# Table of elastic constant C33 and bulk modulus for crystals of space group P4/mbm

For 9 crystals of space group P4/mbm, the elastic constant C33 and bulk modulus were calculated with PET-OMAD-S, using UPET. The results are given in the table below.

```
crystal   C33 (GPa)  bulk modulus (GPa)
Li2Ge5          120                  59
CrWO6           575                 168
YB2C2           228                 185
Zr2TaGe2        182                 140
LaB2C2          197                 162
Li2Ga5           81                  49
ReWO6           635                 168
Ta3B2           418                 247
ScB2C2          226                 189
```

The bulk modulus broadly follows the elastic constant C33: where the elastic constant C33 is higher, the bulk modulus is mostly higher too. One exception concerns CrWO6 and ScB2C2. The elastic constant C33 is higher for CrWO6 (575 GPa) than for ScB2C2 (226 GPa), while the bulk modulus of CrWO6, at 168 GPa, is lower than that of ScB2C2, at 189 GPa. Of all crystals listed, Ta3B2 has the highest bulk modulus (247 GPa), while Li2Ga5 has the lowest (49 GPa). The series ScB2C2 189 GPa, YB2C2 185 GPa, LaB2C2 162 GPa exchanges one element for the next heavier member of its group. At each step, the bulk modulus becomes smaller.